Computed maximum zone-centre phonon frequency without LO shift and volume per atom, crystals of space group Cmmm

Below are 6 crystals of space group Cmmm with their maximum zone-centre phonon frequency without LO shift and volume per atom, all calculated with r2SCAN+rVV10 using the unnamed plane-wave code.

| crystal | max. phonon at Γ, no LO shift (cm⁻¹) | volume per atom (Å³) |
|---|---|---|
| RbKAl2Br8 | 327.6 | 31.8 |
| RbKAl2F8 | 675.9 | 13.1 |
| Sn3PbO8 | 746.6 | 12.5 |
| SnSiO4 | 865.8 | 9.8 |
| SiCO4 | 1018.7 | 7.4 |
| RbKAl2Cl8 | 406.2 | 25.8 |

The volume per atom ranges from 7.4 Å³ for SiCO4 to 31.8 Å³ for RbKAl2Br8. Ranking by volume per atom gives the ranking by maximum zone-centre phonon frequency without LO shift turned around, with no exception. Those that contain potassium, 3 in all, average 23.6 Å³ in volume per atom. The remaining crystals average 9.9 Å³.